Here we look at 8 films that contain nickel. For each of them the table gives the density of states near the Fermi level, work function and maximum atomic spin moment, calculated with vdW-DF2 in SIESTA. These calculations start from structures that had been relaxed with PBEsol, not with the method used for the values themselves.

```
crystal          crystal structure                     film  DOS within 0.2 eV of the Fermi level (states/eV per atom)  work function (eV)  max. spin moment of an atom (μB)
Co3Ni2Ru(11-20)               P3m1                    7.6 Å                                                       1.39               4.276                             1.900
CoNiPd(11-20)                 P3m1                    3.9 Å                                                       1.37               4.551                             2.050
Co2Ni3(0001)                     –  10 Å, Co at the surface                                                       1.36               4.960                             1.726
Co2Ni(0001)              CdI2 type                    6.0 Å                                                       1.35               5.077                             1.666
Ni3Au2(0001)                     –  10 Å, Au at the surface                                                       1.24               5.045                             0.650
Ni3Cu2(0001)                     –  10 Å, Cu at the surface                                                       1.21               5.019                             0.636
Fe3Ni2(0001)                  R-3m                   12.1 Å                                                       1.18               3.653                             3.080
MnFe2NiPt2(110)             P4/mmm                    7.6 Å                                                       0.86               4.670                             4.263
```

Among the crystals in the table, Co2Ni(0001) has the largest work function (5.077 eV), and Fe3Ni2(0001) has the smallest work function (3.653 eV). There is a tendency in the table for the work function to be smaller where the maximum atomic spin moment is larger. Co2Ni(0001) and Ni3Cu2(0001) are one example that goes against this tendency. Co2Ni(0001) has the larger maximum atomic spin moment (1.666 μB against 0.636 μB), but its work function is larger: 5.077 eV against 5.019 eV.